# Exercise: effective hole mass and band gap for a set of crystals that contain indium

The table below listed the effective hole mass and band gap of 7 crystals that contain indium, all calculated with LDA in SIESTA. The structures used here had first been relaxed with a different method, r2SCAN. Band gaps from LDA are usually underestimated compared with measurements.

| crystal | structure | hole mass (mₑ) | band gap (eV) |
|---|---|---|---|
| AlInP2 | R3m | 0.2 | 1.17 |
| AlGaInN3 | P6_3mc | 0.5 | 1.07 |
| Al3GaInP5 | R3m | 0.3 | 1.04 |
| ScGa2In3N6 | C2 | 0.6 | 0.94 |
| GaInP2 | Amm2 | 0.2 | 0.91 |
| YIn4N5 | I4/m | 0.6 | 0.53 |
| NaIn2AgSe4 | Pc | 0.2 | 0.40 |

The band gap did not follow the effective hole mass in any clear way here. The largest band gap in the table belonged to AlInP2, at 1.17 eV, while NaIn2AgSe4 had the smallest band gap, at 0.40 eV. Taking only the 3 crystals that contain aluminium, we obtained a mean band gap of 1.09 eV, compared with 0.70 eV for all others.